## Calculated values of gap between filled and empty levels and maximum atomic spin moment for point defects in crystals that contain germanium

This table collects our r2SCAN results for the gap between filled and empty levels and maximum atomic spin moment of 12 point defects in crystals that contain germanium. We run all calculations in the unnamed plane-wave code.

| crystal | crystal structure | defect | gap between filled and empty levels (eV) | max. spin moment of an atom (μB) |
|---|---|---|---|---|
| CuGeF6 | P-1 | Cu-on-Ge antisite, cell of 32 atoms | 0.000 | 1.188 |
| ZrHfGe2O8 | I-4 | Ge vacancy (site 2 of 2), cell of 23 atoms | 1.282 | 0.757 |
| Ge2SnN4 | P2_1/m | Sn vacancy, cell of 27 atoms | 0.512 | 0.649 |
| MgGeO3 | R-3 | P-doped, cell of 40 atoms | 1.533 | 0.419 |
| ZnGeO3 | R3c | P-doped, cell of 40 atoms | 1.132 | 0.376 |
| Mg2HfGeO6 | R3 | Mg vacancy (site 2 of 2), cell of 39 atoms | 0.053 | 0.337 |
| Si2GeO6 | C2 | Bi-doped, cell of 36 atoms | 0.850 | 0.301 |
| CaTiGeO5 | C2/c | Ga-doped, cell of 32 atoms | 0.000 | 0.284 |
| Cd2SiGeO6 | R3 | Cd-on-Ge antisite, cell of 40 atoms | 0.689 | 0.220 |
| GeO2 | P4_12_12 | Br-doped, cell of 24 atoms | 1.088 | 0.155 |
| Li2GeO3 | Cmc2_1 | F-doped, cell of 36 atoms | 1.084 | 0.137 |
| Si5GeN8 | I-4 | Al-doped, cell of 56 atoms | 0.000 | 0.055 |

Sorting by maximum atomic spin moment leaves the gap between filled and empty levels without a clear pattern. The Cu-on-Ge antisite in CuGeF6 has the largest maximum atomic spin moment in the table, 1.188 μB, and Al-doped Si5GeN8 has the smallest maximum atomic spin moment, 0.055 μB.